## Table of formation energy and lattice parameter a for crystals of space group Imma that contain zinc

The table lists the formation energy and lattice parameter a of 7 crystals of space group Imma that contain zinc, calculated with SevenNet-l3i5 in SevenNet 0.13.0. The column for the mean atomic mass is derived from the chemical formula of each crystal.

| crystal | mean atomic mass (u) | formation energy (eV/atom) | a (Å) |
|---|---|---|---|
| MgZnPt | 94.9 | -0.67 | 5.0492 |
| LaZn2 | 89.9 | -0.38 | 4.7062 |
| MgZnSnO4 | 38.9 | -1.83 | 6.1573 |
| MgZnNi | 49.5 | -0.30 | 5.0637 |
| MgZnCu | 51.1 | -0.20 | 5.0957 |
| Mg3ZnO4 | 25.3 | -2.35 | 4.2792 |
| ScZnAlO4 | 28.8 | -2.72 | 5.9248 |

Within this set of crystals, the lattice parameter a cannot be inferred from the mean atomic mass, since no clear connection between the two is present. The lattice parameter a ranges from 4.2792 Å for Mg3ZnO4 to 6.1573 Å for MgZnSnO4.